Below are the calculated formation energy, net spin moment per atom and volume per atom of 11 crystals of space group Cmcm that contain oxygen. All values come from PBE+U calculations in VASP 6.6.1.

```
crystal     formation energy (eV/atom)  net moment per atom (μB)  volume per atom (Å³)
Rb2KFe2O4                       −1.567                     0.111                  19.7
Na6CrO5                         −1.683                     0.167                  12.8
RbLi2FeO3                       −1.810                     0.000                  13.1
Na4VCuO5                        −1.872                     0.182                  13.0
CrCu2OF4                        −2.011                     0.250                  13.3
Mn2AlO5                         −2.325                     0.875                  10.9
Sr3MnOs2O9                      −2.325                     0.000                  13.4
TiMn2O5                         −2.519                     1.000                  11.9
BaLaNiO4                        −2.608                     0.143                  14.2
La3CoPbO8                       −2.779                     0.000                  15.8
SrLa3VO8                        −3.505                     0.000                  16.6
```

As a tendency, the net spin moment per atom is smaller for the crystals with a larger volume per atom. BaLaNiO4 and RbLi2FeO3 run against this tendency. The volume per atom is 14.2 Å³ for BaLaNiO4 and 13.1 Å³ for RbLi2FeO3, but the net spin moment per atom of BaLaNiO4, 0.143 μB, is larger than that of RbLi2FeO3, 0.000 μB. Averaged over the 3 crystals that contain manganese, the net spin moment per atom is 0.625 μB, compared with 0.107 μB for the rest.